Calculated Poisson's ratio and elastic constant C44 of crystals with the fluorite structure

The table below collects the Poisson's ratio and elastic constant C44 of 11 crystals with the fluorite structure, all of them calculated with MACE-MPA-0 in MACE.

| crystal | Poisson's ratio | C44 (GPa) |
|---|---|---|
| ZrS2 | 0.450 | 1.3 |
| HgF2 | 0.437 | 5.5 |
| NiAs2 | 0.418 | 14.0 |
| SrBr2 | 0.367 | 3.4 |
| NiSi2 | 0.362 | 56.0 |
| SrCl2 | 0.338 | 8.5 |
| CoSi2 | 0.333 | 117.6 |
| PbF2 | 0.328 | 22.0 |
| BaF2 | 0.322 | 22.6 |
| TbH2 | 0.246 | 80.8 |
| CrH2 | 0.220 | 64.4 |

Of the crystals listed, ZrS2 has the highest Poisson's ratio, 0.450, and CrH2 the lowest, at 0.220. The Poisson's ratio and the elastic constant C44 tend to run in opposite directions: where the Poisson's ratio is higher, the elastic constant C44 is mostly lower. Compare NiSi2 and PbF2. Although the Poisson's ratio of NiSi2 is higher (0.362 against 0.328), its elastic constant C44 (56.0 GPa) is higher than the 22.0 GPa of PbF2.